**Crystals of space group Cm that contain tellurium: calculated density and mean nearest-neighbour distance**

This table reports calculated density and mean nearest-neighbour distance for 13 crystals of space group Cm that contain tellurium. The calculations used PBEsol in the unnamed plane-wave code. The mean atomic mass follows from the formula alone and was not calculated.

| crystal | density (g/cm³) | mean atomic mass (u) | mean nearest-neighbour distance (Å) |
|---|---|---|---|
| BiSb3Te5Se | 6.90 | 129 | 2.97 |
| In2Te3 | 5.80 | 122 | 2.77 |
| Sb4Te5Se | 6.52 | 120 | 2.96 |
| PtTeS | 9.09 | 118 | 2.49 |
| InGe2SbTe5 | 6.43 | 113 | 2.85 |
| In4Te5S | 5.53 | 113 | 2.67 |
| In3Ag3TeSe5 | 7.34 | 99 | 2.74 |
| Y5ScAs3Te3 | 6.00 | 91 | 2.84 |
| Ge3TeSeS | 5.62 | 76 | 2.61 |
| CdCu2SnTeS3 | 5.33 | 73 | 2.37 |
| Ga3InTe2S4 | 4.41 | 71 | 2.37 |
| Ge4TeSe2S5 | 4.86 | 61 | 2.46 |
| Mg4TeS3 | 2.67 | 40 | 2.49 |

The density of PtTeS, 9.09 g/cm³, is the highest density in the set. At the other end lies Mg4TeS3, with 2.67 g/cm³. In most cases, the mean atomic mass is higher where the density is higher. In3Ag3TeSe5 and In2Te3 depart from this tendency. In3Ag3TeSe5 has the higher density (7.34 g/cm³ against 5.80 g/cm³), yet its mean atomic mass (99 u) is lower than that of In2Te3 (122 u). In2Te3 has heavier atoms than In3Ag3TeSe5 and is nonetheless less dense. The explanation is its larger volume per atom, 35.050 Å³ against 22.446 Å³, since density is the mean atomic mass over the volume per atom. In4Te5S (5.53 g/cm³) and Ge3TeSeS (5.62 g/cm³) are nearly matched in density. Their mean atomic mass, by contrast, is 113 u and 76 u, respectively.